This section turns to 11 point defects in crystals that contain sulfur, whose change in volume per atom, distance to the site's neighbours and maximum gap near the Fermi level were computed with r2SCAN as implemented in the unnamed code and are listed in the table that follows.

```
crystal     crystal structure                      defect  change in volume (%)  mean distance to neighbours (Å)  max. gap near the Fermi level (eV)
GeS2                    I-42d                       5% Te                   2.8                            2.546                               2.233
Cu2SiS3                Cmc2_1  Ag-doped, cell of 36 atoms                   1.7                            2.490                               1.557
K2MnS2                   Ibam                    12.5% As                   1.6                            2.480                               1.147
Mg2SeS                    R3m  Br-doped, cell of 32 atoms                   1.3                            2.747                               3.088
Sc2S3                    Fddd   Y-doped, cell of 40 atoms                   1.3                            2.690                               1.386
AlAgS2                   P3m1  Cd-doped, cell of 36 atoms                   1.1                            2.661                               2.020
MgPb5Se4S2               C2/m  Sn-doped, cell of 48 atoms                  -0.2                            3.051                               0.893
Ag3AsS4                Pmn2_1  Ge-doped, cell of 32 atoms                  -0.4                            2.225                               0.856
InS                      Pnnm  Pb-doped, cell of 32 atoms                  -0.7                            2.790                               0.693
CdCu2SiS4              Pmn2_1  Zn-doped, cell of 32 atoms                  -1.6                            2.375                               1.519
CuInS2                  I-42d  Ir-doped, cell of 40 atoms                  -1.7                            2.297                               0.409
```

Within this set, GeS2 with 5% Te has the largest change in volume per atom, at 2.8 %, whereas Ir-doped CuInS2 has the smallest change in volume per atom, at -1.7 %. As a rough tendency, rather than a strict rule, the change in volume per atom is larger for those crystals whose maximum gap near the Fermi level is larger.

The comparison between Cd-doped AlAgS2 and K2MnS2 with 12.5% As does not fit this picture. The maximum gap near the Fermi level of Cd-doped AlAgS2 is 2.020 eV, larger than the 1.147 eV of K2MnS2 with 12.5% As, but the change in volume per atom of Cd-doped AlAgS2 is smaller, at 1.1 % compared with 1.6 %. Likewise, Zn-doped CdCu2SiS4 has a larger maximum gap near the Fermi level than Sn-doped MgPb5Se4S2, with 1.519 eV as opposed to 0.893 eV, but its change in volume per atom is smaller: -1.6 % for Zn-doped CdCu2SiS4 and -0.2 % for Sn-doped MgPb5Se4S2. The mean change in volume per atom is -0.5 % among the 3 crystals that contain copper and 0.8 % among those that do not.